For 8 crystals of space group Pmn2_1, the band gaps were calculated with HSE03 using VASP 6.6.1, and the results are given below. These calculations start from structures relaxed with another method, r2SCAN. The mean atomic mass requires no calculation beyond the formula itself.

```
crystal,mean atomic mass (u),band gap (eV)
CdBi2O6,69.6,0.656
ZnBi2O6,64.4,0.677
Ag3AsSe4,89.3,0.738
Ag3PSe4,83.8,1.245
ZnCdO2,52.4,1.373
ZnCdTe2,108.2,1.567
ZnCdSe2,83.9,1.640
CdZnS2,60.5,2.387
```

The band gap ranges from 0.656 eV for CdBi2O6 to 2.387 eV for CdZnS2. Across the table, knowing the band gap of a crystal says little about its mean atomic mass.